# The formation energy and mean nearest-neighbour distance of crystals of space group P3m1

The table lists the formation energy and mean nearest-neighbour distance of 11 crystals of space group P3m1, calculated with PBEsol in GPAW.

```
crystal,formation energy (eV/atom),mean nearest-neighbour distance (Å)
V2Si3C5,0.058,1.90
Si3SnC4,0.124,1.91
HfMoN,-0.897,2.14
Mn2AsCl,0.166,2.45
Ta2ReMoP4,-0.735,2.46
TiAl2Ag,-0.058,2.79
BaSrZnAs2,-0.798,2.86
Zn2CdHgS4,-0.595,2.38
Al4Ni5Cu3,-0.407,2.44
HfNbSi2C4,0.077,1.95
NiAuPd2,0.081,2.63
```

With 0.166 eV/atom, Mn2AsCl shows the highest formation energy. HfMoN shows the lowest, with -0.897 eV/atom. Knowing the mean nearest-neighbour distance of a crystal in this table says little about its formation energy.

Although Mn2AsCl and Ta2ReMoP4 share almost the same mean nearest-neighbour distance (2.45 Å, 2.46 Å), their formation energies differ clearly, at 0.166 eV/atom and -0.735 eV/atom. Crystals that contain silicon, 3 in number, average 0.086 eV/atom in formation energy, while the rest average -0.405 eV/atom.